Below are 6 films with (11-20) faces that contain boron with their mean nearest-neighbour distance and surface energy, all computed with PET-MAD-S 1.6 using UPET 0.3.1.

| crystal | crystal structure | film | mean nearest-neighbour distance (Å) | surface energy (J/m²) |
|---|---|---|---|---|
| AlBSb2(11-20) | R3m | 8.0 Å | 2.3685 | 0.600 |
| B2SbAs(11-20) | R3m | 7.0 Å | 2.0847 | 1.350 |
| AlBSbAs(11-20) | P3m1 | 3.8 Å | 2.1404 | 0.173 |
| MoB2(11-20) | P6/mmm | 4.5 Å | 1.9304 | 2.132 |
| ZrB2(11-20) | P6/mmm | 4.7 Å | 2.0014 | 3.354 |
| MgB2(11-20) | P6/mmm | 4.6 Å | 1.9035 | 2.668 |

Of all entries, ZrB2(11-20) reaches the highest surface energy, 3.354 J/m², while AlBSbAs(11-20) has the lowest surface energy, 0.173 J/m². Sorting by surface energy roughly reverses the order by mean nearest-neighbour distance, with smaller mean nearest-neighbour distances mostly among crystals of higher surface energy. Not every pair fits. Although the surface energy of AlBSb2(11-20) is higher than that of AlBSbAs(11-20) (0.600 J/m², 0.173 J/m²), its mean nearest-neighbour distance, 2.3685 Å, is larger than the 2.1404 Å of AlBSbAs(11-20).